### Computed values: minimum optical phonon frequency, density and maximum zone-centre phonon frequency without LO shift of crystals that contain tin

UPET 0.3.1 was used with PET-OMAD-S to calculate the minimum optical phonon frequency, density and maximum zone-centre phonon frequency without LO shift of 12 crystals that contain tin. The table gives the results. Unlike the other columns, the mean atomic mass is fixed by the formula. It was not calculated.

```
crystal	min. optical phonon at Γ (cm⁻¹)	density (g/cm³)	mean atomic mass (u)	max. phonon at Γ, no LO shift (cm⁻¹)
Si3Ge2SnC2 (Cm)	37.76	4.893	47	862
Cs2HgSnTe4 (I-42m)	30.58	6.027	137	185
Ge4SnTe2S3 (R3m)	35.20	5.515	76	244
Li2ZnSnS4 (I-42m)	88.43	3.267	41	387
SnSiO4 (I-4)	131.85	3.277	35	933
MgSnTeSe (R3m)	74.78	5.583	87	198
Ag3Hg3Sn2 (Pmm2)	22.01	11.587	145	142
AlSn3 (P4/mmm)	44.71	6.663	96	189
GeSnSb4S8 (Cm)	-130.55	4.556	67	296
LiLaSnP2 (Pmmm)	25.53	5.284	65	322
CoCuAgSn (Pmmm)	86.56	10.041	87	219
Si4Ge5Sn (Cm)	52.67	4.392	59	393
```

The maximum zone-centre phonon frequency without LO shift ranges from 142 cm⁻¹ for Ag3Hg3Sn2 to 933 cm⁻¹ for SnSiO4. Crystals with a higher maximum zone-centre phonon frequency without LO shift mostly have a lower mean atomic mass. Si3Ge2SnC2 is an exception. Its maximum zone-centre phonon frequency without LO shift is higher than that of Li2ZnSnS4, 862 cm⁻¹ against 387 cm⁻¹. Yet its mean atomic mass is higher, 47 u against 41 u. Averaged over the 3 crystals that contain silicon, the maximum zone-centre phonon frequency without LO shift is 729 cm⁻¹. Averaged over the others, it is 242 cm⁻¹.

A negative entry in the phonon table marks an imaginary frequency. Such a mode means the structure is unstable in this form.